Calculations with AM05, performed in SIESTA, provide the effective electron mass and band gap of the 15 crystals that contain germanium gathered in the following table. The geometries were taken from an earlier relaxation with PBEsol. Note that the mean atomic mass is determined by the composition, not by the calculations. One should expect band gaps obtained with AM05 to be smaller, in most cases, than measured band gaps.

| crystal | electron mass (mₑ) | mean atomic mass (u) | band gap (eV) |
|---|---|---|---|
| Zn2GeSn2O8 (C2/m) | 0.275 | 43.8 | 1.550 |
| Ge2PNO (Cc) | 0.266 | 41.2 | 2.151 |
| Si9Ge5 (R3m) | 0.275 | 44.0 | 0.394 |
| Si3Ge3N8 (R3) | 0.399 | 29.6 | 3.089 |
| Si2GeSnO8 (Imm2) | 0.309 | 31.3 | 2.340 |
| Hf2SiGeO8 (I-4) | 1.191 | 48.8 | 4.444 |
| Mg2SiGeO6 (Cc) | 0.420 | 24.5 | 3.305 |
| GeSn2N4 (P2_1/m) | 0.132 | 52.3 | 0.600 |
| SiGe3Sn2N8 (C2/m) | 0.187 | 42.5 | 0.905 |
| Si2GeO6 (C2) | 0.574 | 25.0 | 4.702 |
| SiGeSn2O8 (I-4) | 0.198 | 38.8 | 1.415 |
| SiGeO4 (P2) | 0.528 | 27.5 | 4.017 |
| Hf2GeN4 (P2_1/m) | 0.432 | 69.4 | 1.499 |
| Mg2GeO4 (spinel) | 0.312 | 26.5 | 3.172 |
| SiGeAs2O (Cc) | 0.339 | 53.3 | 0.780 |

On the whole, the band gap is larger where the effective electron mass is larger, although the trend is not strict. Among the departures from this tendency is SiGeAs2O. Its effective electron mass of 0.339 mₑ exceeds the 0.266 mₑ of Ge2PNO, whereas its band gap (0.780 eV) is smaller than the 2.151 eV found for Ge2PNO. A second exception concerns Hf2GeN4 and Mg2GeO4. Although Hf2GeN4 has the larger effective electron mass (0.432 mₑ against 0.312 mₑ), its band gap is smaller than that of Mg2GeO4 (1.499 eV against 3.172 eV). At one end of the range stands Hf2SiGeO8, with an effective electron mass of 1.191 mₑ, and at the other GeSn2N4, with 0.132 mₑ.